For 10 crystals that contain cadmium we calculated the net spin moment per atom and formation energy with PBE in VASP, and the table collects those values. The mean atomic mass is set by the formula alone, and the calculations don't enter into it.

```
crystal              net moment per atom (μB)  mean atomic mass (u)  formation energy (eV/atom)
Al4Cd15Fe (R3)                           0.07                    92                        0.11
CdNiO2 (Fd-3m)                           0.50                    51                       -0.75
Cd3FeO4 (Fmmm)                           0.31                    57                       -0.89
Cd3Fe2Ge (Fd-3m)                         0.00                    87                        0.07
Ti2MnCdO6 (R-3)                          0.50                    36                       -2.35
MgCd2Co3O6 (P3m1)                        0.76                    43                       -1.05
Ba4Cr2Cd3As6 (Cmcm)                      0.00                    96                       -0.59
Cs6CdNiO2 (P-6m2)                        0.01                   100                       -0.37
LuCr4Cd8 (I4/mmm)                        0.00                    99                        0.23
CaCdCoAs2 (I-4m2)                        0.00                    72                       -0.27
```

If you sort by formation energy, the net spin moment per atom mostly goes down, so a higher formation energy tends to come with a smaller net spin moment per atom. Against the trend, Al4Cd15Fe has a higher formation energy than Ba4Cr2Cd3As6, 0.11 eV/atom against -0.59 eV/atom, and a net spin moment per atom that is larger, 0.07 μB against 0.00 μB. For the net spin moment per atom, the 5 crystals that contain oxygen give a mean of 0.42 μB, and all the others a mean of 0.01 μB.